The table below gives the maximum atomic spin moment, distance to the site's neighbours and gap between filled and empty levels of 9 silver-doped crystals. All values were calculated with r2SCAN+rVV10 in the unnamed plane-wave code.

```
crystal    crystal structure                      defect  max. spin moment of an atom (μB)  mean distance to neighbours (Å)  gap between filled and empty levels (eV)
MnGa2Se4                 I-4  Ag-doped, cell of 35 atoms                             4.381                           2.6003                                     0.000
FeCu2SnS4               Fmm2  Ag-doped, cell of 32 atoms                             3.202                           2.4816                                     0.511
Mg2GeO4               spinel  Ag-doped, cell of 56 atoms                             0.446                           2.2242                                     0.000
InGaZnO4                 R3m  Ag-doped, cell of 28 atoms                             0.757                           2.2005                                     0.604
In2Si2O7                C2/m  Ag-doped, cell of 33 atoms                             0.813                           2.1886                                     0.701
BiFeO3                   R3c  Ag-doped, cell of 40 atoms                             3.878                           2.1729                                     0.315
CuSiO3                  Pmma  Ag-doped, cell of 40 atoms                             0.724                           2.0697                                     1.133
SiO2                    Ibam  Ag-doped, cell of 54 atoms                             0.168                           1.9735                                     0.441
GeO2                P4_12_12  Ag-doped, cell of 24 atoms                             0.204                           1.9539                                     0.000
```

No crystal in the table exceeds the maximum atomic spin moment of Ag-doped MnGa2Se4, which is 4.381 μB, and none falls below that of Ag-doped SiO2, which is 0.168 μB. As a rule, the maximum atomic spin moment is larger where the distance to the site's neighbours is larger, though the rule is not strict. One exception is Ag-doped Mg2GeO4. Its distance to the site's neighbours is larger than that of Ag-doped BiFeO3 (2.2242 Å against 2.1729 Å), and still its maximum atomic spin moment, at 0.446 μB, is smaller than that of Ag-doped BiFeO3, at 3.878 μB. The distance to the site's neighbours hardly differs between Ag-doped In2Si2O7 (2.1886 Å) and Ag-doped BiFeO3 (2.1729 Å), while the maximum atomic spin moment does: 0.813 μB for Ag-doped In2Si2O7, 3.878 μB for Ag-doped BiFeO3. Averaged over the 3 crystals that contain silicon, the maximum atomic spin moment is 0.568 μB. The remaining crystals give a mean of 2.145 μB.